This table covers 13 crystals of space group C2 that contain phosphorus. For each, it gives the formation energy, mean nearest-neighbour distance, shear modulus and Debye temperature. We calculated them with PET-OMAD-S in UPET.

```
crystal,formation energy (eV/atom),mean nearest-neighbour distance (Å),shear modulus (GPa),elastic Debye temperature (K)
CdHgAs2P2,0.0100,2.4148,20,208
Cd2AsP3,-0.0821,2.3487,25,266
Cd2Sn2AsP3,-0.0867,2.5386,29,269
Cd2SiGeAs2P2,-0.1094,2.3708,32,299
Zn2Sn2SbP3,-0.1174,2.4313,31,286
In7As2P5,-0.1998,2.5582,30,272
Al3Ga6InSb2P12,-0.2397,2.3779,27,316
Ga6Sb2AsP3,-0.2491,2.4281,37,317
Al2In2SbAs2P,-0.2636,2.4775,29,277
Cd4P6ICl,-0.3164,2.4137,23,255
Al2Ga4As3P3,-0.3995,2.3848,40,368
Al4GaInAs2P4,-0.4350,2.3999,38,386
Ta4AsP3,-0.9120,2.5174,104,395
```

Of all crystals here, Ta4AsP3 has the highest Debye temperature, with 395 K. At the other end is CdHgAs2P2, with 208 K. The Debye temperature tends to follow the shear modulus. When the shear modulus is higher, the Debye temperature is mostly higher. In7As2P5 and Al3Ga6InSb2P12 go against this trend. In7As2P5 has the higher shear modulus of the two, 30 GPa against 27 GPa. Yet its Debye temperature is lower: 272 K against 316 K. Among these crystals, 5 contain cadmium. Their mean Debye temperature is 259 K. For the rest it is 327 K. These calculations do not show whether all of these crystals can be made. Some exist only on paper.